The table lists mean nearest-neighbour distance, formation energy and density for 11 crystals of space group I4/mcm that contain oxygen, calculated with SevenNet-l3i5 in SevenNet. The formula alone gives the mean atomic mass. It is not a calculated result.

| crystal | mean nearest-neighbour distance (Å) | formation energy (eV/atom) | mean atomic mass (u) | density (g/cm³) |
|---|---|---|---|---|
| NaO3 | 1.674 | -0.5637 | 18 | 2.3 |
| KO3 | 1.756 | -0.6471 | 22 | 2.1 |
| RbO3 | 1.790 | -0.6428 | 33 | 2.8 |
| ScGaO3 | 1.982 | -2.3653 | 33 | 5.1 |
| AlBiO3 | 2.029 | -2.0581 | 57 | 8.6 |
| RuPbO3 | 2.131 | -0.9214 | 71 | 9.3 |
| Ba3SiO5 | 2.141 | -2.8674 | 58 | 5.5 |
| SrNbO3 | 2.183 | -2.7640 | 46 | 5.6 |
| SrHfO3 | 2.196 | -3.3924 | 63 | 7.5 |
| Ba3GeO5 | 2.212 | -2.4792 | 63 | 5.8 |
| LaLuO3 | 2.225 | -3.4587 | 72 | 8.2 |

On the whole, the formation energy is lower where the mean nearest-neighbour distance is larger. RuPbO3 is an exception: its mean nearest-neighbour distance is larger than that of ScGaO3 (2.131 Å against 1.982 Å), yet its formation energy is higher (-0.9214 eV/atom against -2.3653 eV/atom). Ba3GeO5 and Ba3SiO5 also depart from the tendency: the mean nearest-neighbour distance of Ba3GeO5 is larger (2.212 Å against 2.141 Å), but its formation energy is higher (-2.4792 eV/atom against -2.8674 eV/atom). For RuPbO3 the mean nearest-neighbour distance is 2.131 Å and the formation energy -0.9214 eV/atom, for Ba3SiO5 they are 2.141 Å and -2.8674 eV/atom. Similar mean nearest-neighbour distance, clearly different formation energy.